# Formation energy and bulk modulus computed for crystals that contain aluminium

Calculations with PBEsol in the unnamed code give the formation energy and bulk modulus of the 8 crystals that contain aluminium shown in the table.

```
crystal	formation energy (eV/atom)	bulk modulus (GPa)
ZnAl7 (P4/mmm)	0.01	81.8
AlCu5Hg2 (I4/mmm)	-0.01	130.9
AlGa2In3Sb4P2 (C2)	-0.13	54.0
Al7As6P (R3)	-0.46	74.3
Al2GaInS6 (R3)	-0.83	93.8
Zr3Al3PdRh2 (P-62m)	-0.85	155.6
AlGaP2O8 (C2)	-2.43	13.8
LiAl10CuO16 (P2/m)	-2.84	209.3
```

No clear trend connects the formation energy with the bulk modulus for these crystals. The highest bulk modulus in the table belongs to LiAl10CuO16, with 209.3 GPa. The lowest belongs to AlGaP2O8, with 13.8 GPa. Averaged over the 3 crystals that contain phosphorus, the bulk modulus is 47.4 GPa, compared with 134.3 GPa for the remaining crystals.